## Calculated change in volume per atom, distance to the site's neighbours and maximum atomic spin moment for point defects in crystals that contain magnesium

The table lists 10 point defects in crystals that contain magnesium. For each, it gives the change in volume per atom, distance to the site's neighbours and maximum atomic spin moment. All values were calculated with PBE in VASP.

\begin{tabular}{lrrrrr}
\hline
crystal & crystal structure & defect & change in volume (\%) & mean distance to neighbours (Å) & max. spin moment of an atom (μB) \\
\hline
SrMg2N2 & P-3m1 & C-doped, cell of 30 atoms & 1.40 & 2.29 & 0.28 \\
MgZnF4 & P-42\_1m & Sb-doped, cell of 24 atoms & 6.35 & 2.34 & 0.34 \\
MgTiCu2 & P4/mmm & 25\% Ta & 0.18 & 2.67 & 0.37 \\
MgCdSn2O6 & R3 & Ag-doped, cell of 40 atoms & 2.15 & 2.31 & 0.41 \\
MgO & I4/mmm & N-doped, −1.2\% biaxial strain in the (001) plane, cell of 32 atoms & 0.67 & 2.14 & 0.46 \\
MgZnCdO3 & Imm2 & Cu-doped, cell of 30 atoms & -2.45 & 2.02 & 0.56 \\
Mg2ZnO3 & C2/c & Cu-doped, cell of 36 atoms & -0.11 & 2.16 & 0.57 \\
Mg2CdO3 & I-4m2 & 10\% Cu & -0.23 & 2.02 & 0.58 \\
MgCdO2 & P3m1 & Cu-doped, cell of 36 atoms & 0.01 & 2.06 & 0.58 \\
Mg7V & Fm-3m & 3.57\% Na & 0.86 & 3.16 & 2.56 \\
\hline
\end{tabular}

The top value of the change in volume per atom belongs to Sb-doped MgZnF4: 6.35 %. The bottom value belongs to Cu-doped MgZnCdO3: -2.45 %. The change in volume per atom tends to follow the distance to the site's neighbours. Crystals whose distance to the site's neighbours is larger mostly have a change in volume per atom that is larger. Not every pair fits. MgTiCu2 with 25% Ta has the larger distance to the site's neighbours, 2.67 Å compared with 2.29 Å for C-doped SrMg2N2. Its change in volume per atom, 0.18 %, is smaller than the 1.40 % of C-doped SrMg2N2.